### Reflectance at 589 nm, extinction coefficient at 193 nm and refractive index at 193 nm for a set of crystals of four elements

For 7 crystals of four elements, the reflectance at 589 nm, extinction coefficient at 193 nm and refractive index at 193 nm given here were calculated with SCAN, using VASP. Structural relaxation had been done earlier, with r2SCAN. The column for mean atomic mass needs no calculation, since it follows from the chemical formula.

| crystal | mean atomic mass (u) | reflectance at 589 nm (%) | extinction coefficient at 193 nm | refractive index at 193 nm |
|---|---|---|---|---|
| CdHgSn2Se2 (Pmma) | 118 | 54 | 1.58 | 0.8 |
| CdHgSn2Se2 (Pccm) | 118 | 54 | 1.62 | 0.8 |
| In3SbAsP (Pm) | 95 | 40 | 2.30 | 1.0 |
| GaCd2AgO4 (Ama2) | 58 | 12 | 0.66 | 1.9 |
| Sr2SiGeO6 (P4/mmm) | 37 | 12 | 0.11 | 2.1 |
| Cu2HgGeS4 (I-42m) | 66 | 29 | 1.40 | 2.1 |
| Sr2SiGeO6 (Pmma) | 37 | 12 | 0.17 | 2.2 |

Of all entries, Sr2SiGeO6 (P4/mmm) has the lowest extinction coefficient at 193 nm at 0.11, and In3SbAsP the highest at 2.30. The extinction coefficient at 193 nm and the mean atomic mass tend to rise together: a higher extinction coefficient at 193 nm usually comes with a higher mean atomic mass. For In3SbAsP (extinction coefficient at 193 nm 2.30, mean atomic mass 95 u) and CdHgSn2Se2 (Pmma) (extinction coefficient at 193 nm 1.58, mean atomic mass 118 u), the tendency fails: the higher extinction coefficient at 193 nm belongs to In3SbAsP, yet its mean atomic mass is lower. Among the 3 crystals that contain oxygen, the extinction coefficient at 193 nm averages 0.31, while the others average 1.73.